Calculated effective hole mass and band gap of crystals that contain lutetium

All effective hole mass and band gap values for the 10 crystals that contain lutetium below were calculated in GPAW 26.7.0 at the r2SCAN level.

```
crystal     structure  hole mass (mₑ)  band gap (eV)
LuScO3           P3m1            0.91            4.1
LuYO3            R-3c            0.92            3.7
LaLuAl2O6         R32            0.98            5.4
Lu2YScO6           R3            1.26            4.7
LuTaO4       I4_1/amd            1.59            4.9
Rb2LiLuCl6       R-3m            1.69            5.9
LuTaO4           P2/c            2.01            4.6
LuScTa2O8          P2            2.17            4.6
LuYSi2O7         C2/c            2.58            5.4
LuNbSiGeO8      I-4m2            4.63            3.3
```

Among the entries, Rb2LiLuCl6 has the largest band gap at 5.9 eV, while LuNbSiGeO8 has the smallest, at 3.3 eV. Within this set, knowing the effective hole mass of a crystal says little about its band gap.